### Calculated substitution energy, change in volume per atom and distance to the site's neighbours for point defects in crystals that contain oxygen

Here are 10 point defects in crystals that contain oxygen together with their substitution energy, change in volume per atom and distance to the site's neighbours. These values are calculated, not measured: the method is MACE-MPA-0+D3(BJ), and the program is MACE.

| crystal | crystal structure | defect | substitution energy (eV) | change in volume (%) | mean distance to neighbours (Å) |
|---|---|---|---|---|---|
| K2ZrO3 | Pnma | Ca-doped, cell of 24 atoms | -0.8 | 2.5 | 2.5247 |
| LiNbO3 | R3c | Br-doped, cell of 40 atoms | 2.9 | 4.2 | 2.4987 |
| Ba2LaNbO6 | C2/m | S-doped, cell of 40 atoms | 2.9 | 2.5 | 2.4504 |
| ZrO2 | P2_1/c | Ru-doped, cell of 24 atoms | 8.6 | -1.1 | 2.1665 |
| MgZnCdO3 | Cm | N-doped, cell of 24 atoms | 5.2 | 0.5 | 2.0799 |
| MgO | I4/mmm | N-doped, +0.8% biaxial strain in the (001) plane, cell of 54 atoms | 5.0 | 0.2 | 2.0761 |
| ZrHf2TiO8 | Pm | N-doped, cell of 24 atoms | 5.1 | 0.5 | 2.0682 |
| MgZn2O3 | R3 | Cu-doped, cell of 24 atoms | 2.4 | -0.2 | 2.0065 |
| Na6S5O | P3 | Li-doped, cell of 36 atoms | -0.1 | -1.7 | 1.9805 |
| ZrHfO4 | Pmmn | Ta-doped, cell of 48 atoms | 1.2 | -0.4 | 1.9564 |

The largest change in volume per atom in the table belongs to Br-doped LiNbO3 (4.2 %). The smallest belongs to Li-doped Na6S5O (-1.7 %). Now compare distance to the site's neighbours with change in volume per atom. On the whole, the crystals with a larger distance to the site's neighbours are also the ones whose change in volume per atom is larger. An exception appears with Ru-doped ZrO2 and N-doped ZrHf2TiO8. Although Ru-doped ZrO2 has the larger distance to the site's neighbours (2.1665 Å against 2.0682 Å), its change in volume per atom of -1.1 % is smaller than the 0.5 % of N-doped ZrHf2TiO8.